This table contains 19 crystals of space group I4/mmm. Their bulk modulus, linear thermal expansion coefficient at 300 K, elastic constant C44 and minimum optical phonon frequency were computed with PET-OMAD-S in UPET.

| crystal | bulk modulus (GPa) | linear thermal expansion at 300 K (×10⁻⁶/K) | C44 (GPa) | min. optical phonon at Γ (cm⁻¹) |
|---|---|---|---|---|
| BaRu2As2 | 77.12 | 11 | 34 | 82.1 |
| LaCo2Si2 | 125.64 | 14 | 108 | 146.2 |
| TiAl4 | 83.95 | 19 | 34 | 75.8 |
| CaPd2P2 | 119.63 | 14 | 59 | 78.2 |
| YCo2B2 | 150.43 | 8 | 105 | 161.5 |
| ScAu2 | 128.81 | 13 | 65 | 98.1 |
| Ba2HfO4 | 113.74 | 9 | 45 | 90.0 |
| NbMo2 | 223.73 | 5 | 64 | 185.5 |
| BaRh2P2 | 86.56 | 8 | 42 | 87.3 |
| CaNi2As2 | 92.54 | 21 | 35 | 39.9 |
| ScCu2Si2 | 122.73 | 12 | 66 | 128.9 |
| LaNi2Si2 | 118.02 | 12 | 82 | 118.1 |
| Ca2Bi | 32.16 | 19 | 20 | 52.5 |
| Zr2TaC3 | 234.91 | 7 | 125 | 152.6 |
| LiNi2P2 | 127.31 | 13 | 43 | 155.8 |
| V2In | 136.72 | 9 | 88 | 158.0 |
| LuCu2Si2 | 118.49 | 10 | 68 | 88.3 |
| Sc2GaN3 | 204.19 | 11 | 164 | 84.3 |
| LuAg2 | 89.29 | 15 | 43 | 117.2 |

In most cases, the bulk modulus is higher where the minimum optical phonon frequency is higher. An exception is formed by ScCu2Si2 and Sc2GaN3: ScCu2Si2 has the higher minimum optical phonon frequency (128.9 cm⁻¹ against 84.3 cm⁻¹), yet its bulk modulus is lower (122.73 GPa against 204.19 GPa).